We calculated the distance to the site's neighbours and change in volume per atom of 7 point defects in crystals that contain titanium. The method was MACE-MPA-0, and the program was MACE.

| crystal | crystal structure | defect | mean distance to neighbours (Å) | change in volume (%) |
|---|---|---|---|---|
| ZrTiN2 | P-6m2 | 25% Hf | 2.2137 | 2.75 |
| KLaTi2O6 | Amm2 | 16.7% P | 2.4673 | 25.66 |
| Ti4Cu2O | F-43m | Zn-doped, cell of 28 atoms | 2.5213 | 0.71 |
| TiZnPd2 | P4/mmm | 25% Mn | 2.7551 | −0.17 |
| TiAl4Mo | C2/m | V-doped, cell of 24 atoms | 2.7905 | −0.62 |
| Ti | hcp | 2.78% Mg | 2.9323 | 0.25 |
| TiAu | P4/nmm | 12.5% Ag | 3.0004 | 0.12 |

As a rule, the change in volume per atom is smaller where the distance to the site's neighbours is larger. The rule does not always hold. Compare Ti with 2.78% Mg and TiZnPd2 with 25% Mn: distance to the site's neighbours 2.9323 Å and 2.7551 Å, change in volume per atom 0.25 % and −0.17 %. Here the crystal with the larger distance to the site's neighbours has the larger change in volume per atom, against the trend. KLaTi2O6 with 16.7% P has the largest change in volume per atom in the table, 25.66 %. V-doped TiAl4Mo has the smallest, −0.62 %.